Maximum atomic spin moments across crystals that contain chromium, calculated values

The table below lists the maximum atomic spin moments of 8 crystals that contain chromium, which I calculated with PW91 in GPAW. I did not relax the structures in this step. They had been relaxed with PBE beforehand. Unlike the calculated columns, the mean atomic mass needs nothing beyond the formula.

| crystal | structure | mean atomic mass (u) | max. spin moment of an atom (μB) |
|---|---|---|---|
| CrAu4 | I4/m | 168.0 | 3.3 |
| CrSb | P6_3/mmc | 86.9 | 3.0 |
| CsCrP2Te7 | C2 | 103.6 | 2.7 |
| CrSb | NiAs type | 86.9 | 2.7 |
| Cr2TeO6 | P4_2/mnm | 36.4 | 2.6 |
| LaCrO3 | R-3c | 47.8 | 2.5 |
| Cr2S3 | R-3 | 40.0 | 2.5 |
| TiVCrN3 | P3m1 | 32.1 | 2.3 |

No crystal in the table exceeds CrAu4 in maximum atomic spin moment (3.3 μB), and none falls below TiVCrN3 (2.3 μB). In general, a larger maximum atomic spin moment goes with a higher mean atomic mass in this set, with some exceptions. I find that CrSb (P6_3/mmc) and CsCrP2Te7 break the tendency. CrSb (P6_3/mmc) has the larger maximum atomic spin moment (3.0 μB to 2.7 μB), while its mean atomic mass, 86.9 u, is lower than that of CsCrP2Te7, 103.6 u.